The table lists surface energy and mean nearest-neighbour distance for 8 films with (001) faces, calculated with rigid-ion Morse in LAMMPS.

```
crystal,crystal structure,film,surface energy (J/m²),mean nearest-neighbour distance (Å)
SnO2(001),Pbcn,7.9 Å,2.010,1.99
ZrO2(001),P2_1/c,5.3 Å,2.238,2.03
Mg4ZnO5(001),Immm,14.8 Å,2.036,2.08
MgZnO2(001),I4_1/amd,4.3 Å,1.050,2.08
CaSnO3(001),Pnma,11.2 Å,1.783,2.08
MgO(001),rock salt,6.3 Å,1.109,2.11
Ba2MnO3(001),C2/c,12.7 Å,0.880,2.26
CaO(001),rock salt,9.6 Å,0.814,2.39
```

The surface energy and the mean nearest-neighbour distance tend to move in opposite directions: a higher surface energy mostly comes with a smaller mean nearest-neighbour distance. ZrO2(001) does not fit this trend. Its surface energy is higher than that of SnO2(001) (2.238 J/m² against 2.010 J/m²), yet its mean nearest-neighbour distance is larger (2.03 Å against 1.99 Å). ZrO2(001) has the highest surface energy in the table, 2.238 J/m², and CaO(001) the lowest, 0.814 J/m².